Calculations with PET-MAD-S 1.6, carried out in UPET, yielded the mean nearest-neighbour distance and density of the 13 crystals of three elements shown in the table. The mean atomic mass is not a result of the calculations but follows from the chemical formula.

```
crystal           mean nearest-neighbour distance (Å)  mean atomic mass (u)  density (g/cm³)
TiTaN2 (P3m1)                                   1.964                    64            8.607
Li2HfO3 (C2/c)                                  2.057                    40            6.698
HfPb3O8 (Immm)                                  2.117                    77            9.390
ScTi3C4 (Cmmm)                                  2.181                    30            4.561
ZrNbC (R3m)                                     2.220                    65            6.923
Ga3In4P7 (R3m)                                  2.435                    63            4.497
Si3Ge4Pb (R3m)                                  2.436                    73            5.085
BaSrSi12 (Amm2)                                 2.507                    40            3.407
ZrPtSi2 (Pmc2_1)                                2.548                    86            8.595
Ti2VGe6 (C222)                                  2.602                    65            7.038
HfTaAl4 (F-43m)                                 2.723                    78            8.009
LaAlSi (I4_1md)                                 2.729                    65            4.649
SnPbTe2 (P4/mmm)                                3.235                   145            7.121
```

As a rule, crystals whose density is higher also have a higher mean atomic mass. An exception is formed by TiTaN2 and Si3Ge4Pb: TiTaN2 has the higher density (8.607 g/cm³ against 5.085 g/cm³), yet its mean atomic mass is lower (64 u against 73 u). Because density is determined by mean atomic mass and volume per atom, the heavier atoms of Si3Ge4Pb are outweighed by its larger volume per atom: 23.757 Å³, compared with 12.388 Å³ for TiTaN2. Si3Ge4Pb is therefore less dense than TiTaN2.